## Calculated minimum direct gaps for crystals that contain bismuth

I ran WC calculations in Quantum ESPRESSO 7.5 for 9 crystals that contain bismuth, and the table gives the resulting minimum direct gaps. The crystal structures had been relaxed with PBE before these calculations. The mean atomic mass was derived from the formula rather than from the runs.

| crystal | structure | mean atomic mass (u) | minimum direct gap (eV) |
|---|---|---|---|
| ScAlGaBiO6 | R3 | 45 | 3.09 |
| LuAl2BiO6 | P4/mmm | 53 | 2.89 |
| BiVO4 | I4_1/a | 54 | 2.21 |
| BiAsO4 | I4_1/a | 58 | 2.84 |
| ScBiO3 | P6_3/mmc | 60 | 1.87 |
| BiFeO3 | R3c | 63 | 1.20 |
| TiWBi2O8 | C2 | 65 | 2.16 |
| Ba2Bi2O5 | P2_1/c | 86 | 2.06 |
| Bi2Sb2Te3Se3 | Cm | 128 | 0.65 |

Of all the crystals in the table, ScAlGaBiO6 came out with the largest minimum direct gap, 3.09 eV, while Bi2Sb2Te3Se3 came out with the smallest minimum direct gap, 0.65 eV. There was a general tendency for a higher mean atomic mass to go with a smaller minimum direct gap. One exception was TiWBi2O8: its mean atomic mass was higher than that of ScBiO3 (65 u against 60 u), yet its minimum direct gap was larger (2.16 eV against 1.87 eV).